**Calculated band gaps for a set of crystals that contain lead**

The table below lists the band gaps of 12 crystals that contain lead, calculated with PBE in GPAW. The atomic positions and cell shapes had already been relaxed with PBEsol, not with the method used for these calculations. Mean atomic masses were not computed in this study but derived from the formulas.

| crystal | structure | mean atomic mass (u) | band gap (eV) |
|---|---|---|---|
| PbAs2O6 | P-31m | 50 | 2.2 |
| Ti2SiPb3O9 | P4/mmm | 59 | 1.2 |
| ZrTi2Pb3O9 | Pm | 64 | 2.0 |
| ZrTiPb2O6 | R3m | 65 | 2.6 |
| TaPb2BiO6 | Fm-3m | 90 | 0.5 |
| Pb2O3 | Cmcm | 92 | 1.0 |
| BaPbS2 | R-3m | 102 | 1.8 |
| HgPbSe2 | P3m1 | 141 | 0.5 |
| HgPbTeS | P4/mmm | 142 | 0.0 |
| SnPbTe2 | P4/mmm | 145 | 0.0 |
| Pb3C | P-4m2 | 158 | 0.0 |
| Cd3Pt3Pb2 | Pmm2 | 167 | 0.0 |

If we split the table into crystals that contain titanium and those that do not, the 3 in the first group have a mean band gap of 1.9 eV and the rest a mean of 0.7 eV. On the whole, the larger the band gap, the lower the mean atomic mass. The rule does not hold for every pair. Although ZrTiPb2O6 has the larger band gap (2.6 eV, compared with 1.2 eV for Ti2SiPb3O9), its mean atomic mass of 65 u is higher than the 59 u of Ti2SiPb3O9.